Calculated elastic constant C12, Young's modulus and elastic constant C44 of crystals of space group P3m1

For 10 crystals of space group P3m1, we collect here the elastic constant C12, Young's modulus and elastic constant C44 as obtained from SevenNet-l3i5 calculations carried out in SevenNet.

```
crystal     C12 (GPa)  Young's modulus (GPa)  C44 (GPa)
ZrHfCO            145                 172.35         41
Al7Co4Rh3         111                 124.23         47
AlCo2Ag2P          90                  73.14         27
NiAuSn2            81                  60.18         25
Al2Ga4P3N3         68                 106.22         45
InCoAu2Bi          64                  23.61          8
AgAuSn2            60                  34.76         17
MgZnCd2S4          45                  48.36         15
Zn4TeSe3           43                  49.48         16
In6As5P            35                  59.68         21
```

- Of all entries, Al7Co4Rh3 shows the highest elastic constant C44 and InCoAu2Bi the lowest.
- In most cases, a crystal with a higher elastic constant C44 than another also has a higher Young's modulus.
- Among the departures from this tendency is Al7Co4Rh3. Its elastic constant C44 of 47 GPa exceeds the 41 GPa of ZrHfCO, whereas its Young's modulus (124.23 GPa) is lower than the 172.35 GPa found for ZrHfCO.
- The mean elastic constant C44 is 40 GPa among the 3 crystals that contain aluminium and 20 GPa among the remaining ones.